### Memo on ionisation energy and electron affinity of sheets that contain sulfur

The table below lists the ionisation energy and electron affinity of 8 sheets that contain sulfur, which I calculated with HSE06@PBE in GPAW. I did not relax the structures in this step. They had been relaxed with PBE+D3(BJ) beforehand.

| crystal | form | ionisation energy (eV) | electron affinity (eV) |
|---|---|---|---|
| W2SeS3 | single layer | 5.714 | 3.305 |
| Mo2Se3S | 2 layers | 5.547 | 3.872 |
| In4Te2SeS | single layer | 6.102 | 3.961 |
| In3Se2S | 2 layers | 6.159 | 4.341 |
| HfSeS | 5 layers | 6.141 | 4.733 |
| ZrHf2S6 | single layer | 6.904 | 4.807 |
| Bi4Se3S3 | single layer | 6.404 | 4.935 |
| In2S3 | 2 layers | 7.360 | 5.773 |

The electron affinity ranges from 3.305 eV for W2SeS3 to 5.773 eV for In2S3. Crystals with a higher ionisation energy tend to have a larger electron affinity as well, though not in every case. I find that W2SeS3 and Mo2Se3S break the tendency. W2SeS3 has the higher ionisation energy (5.714 eV to 5.547 eV), while its electron affinity, 3.305 eV, is smaller than that of Mo2Se3S, 3.872 eV.